Listed are 9 crystals that contain copper with their maximum zone-centre phonon frequency without LO shift, elastic constant C44 and volume per atom, all computed at the PW91 level in SIESTA 5.4.2.

\begin{tabular}{lrrrr}
\hline
crystal & structure & max. phonon at Γ, no LO shift (cm⁻¹) & C44 (GPa) & volume per atom (Å³) \\
\hline
Na3CuI4 & P-43m & 172.69 & 2.56 & 39.40 \\
Na3CuBr4 & P-43m & 173.62 & 0.58 & 31.55 \\
Na3CuCl4 & P-43m & 214.94 & 4.13 & 26.74 \\
ZrCu & CsCl type & 163.53 & 50.35 & 17.27 \\
CuPd & CsCl type & 207.28 & 95.90 & 13.70 \\
Cu3Pt & Cu3Au type & 228.07 & 73.36 & 12.94 \\
Cu3Pd & Cu3Au type & 240.16 & 77.77 & 12.75 \\
ZnCu & CsCl type & 199.96 & 95.19 & 12.60 \\
NiCu3 & Cu3Au type & 284.57 & 97.72 & 11.51 \\
\hline
\end{tabular}

The elastic constant C44 is highest for NiCu3 and lowest for Na3CuBr4, at 97.72 GPa and 0.58 GPa. A larger volume per atom tends to go with a lower elastic constant C44. Against this, CuPd has a larger volume per atom than Cu3Pd (13.70 Å³ against 12.75 Å³) but a higher elastic constant C44 (95.90 GPa against 77.77 GPa).